# Calculated volume per atom and net spin moment per atom of crystals of two elements

We report the volume per atom and net spin moment per atom of 7 crystals of two elements, calculated at the LDA level with VASP 6.6.1.

```
crystal,structure,volume per atom (Å³),net moment per atom (μB)
EuSi6,Cmcm,17.9,1.0
GdRu2,cubic Laves,17.0,2.3
Mn5Mo3,P4/mmm,12.2,0.5
CoRh,Fd-3m,11.9,0.9
Co3Rh,P2_1/m,10.9,1.2
CoCu3,P4/mmm,10.7,0.4
Cr2O3,R-3c,8.9,0.0
```

Of the crystals considered, EuSi6 has the largest volume per atom, at 17.9 Å³, whereas Cr2O3 has the smallest, at 8.9 Å³. A larger net spin moment per atom is, for the most part, accompanied by a larger volume per atom.

Co3Rh and Mn5Mo3 run counter to this tendency. The net spin moment per atom of Co3Rh (1.2 μB) exceeds that of Mn5Mo3 (0.5 μB), whereas the volume per atom of Co3Rh (10.9 Å³) is smaller than that of Mn5Mo3 (12.2 Å³). A mean volume per atom of 11.2 Å³ is obtained for the 3 crystals that contain cobalt, as opposed to 14.0 Å³ for the rest of the set.